Crystals of space group R3m: density, minimum direct gap and mean nearest-neighbour distance

The following table contains calculated values: the density, minimum direct gap and mean nearest-neighbour distance of 6 crystals of space group R3m, obtained with PBE in GPAW.

```json
[
  {"crystal": "BaSrPI", "density (g/cm³)": 4.2, "minimum direct gap (eV)": 1.55, "mean nearest-neighbour distance (Å)": 3.226},
  {"crystal": "CsGeBr3", "density (g/cm³)": 3.8, "minimum direct gap (eV)": 1.47, "mean nearest-neighbour distance (Å)": 2.859},
  {"crystal": "Mg2AsI", "density (g/cm³)": 3.1, "minimum direct gap (eV)": 0.74, "mean nearest-neighbour distance (Å)": 2.631},
  {"crystal": "Mg2AsBr", "density (g/cm³)": 2.8, "minimum direct gap (eV)": 0.17, "mean nearest-neighbour distance (Å)": 2.580},
  {"crystal": "KNbS3", "density (g/cm³)": 3.1, "minimum direct gap (eV)": 1.37, "mean nearest-neighbour distance (Å)": 2.510},
  {"crystal": "GeSiC2", "density (g/cm³)": 4.4, "minimum direct gap (eV)": 2.02, "mean nearest-neighbour distance (Å)": 1.777}
]
```

Of the crystals listed, BaSrPI has the largest mean nearest-neighbour distance, 3.226 Å, and GeSiC2 the smallest, 1.777 Å. No clear connection between the density and the mean nearest-neighbour distance can be seen among these crystals.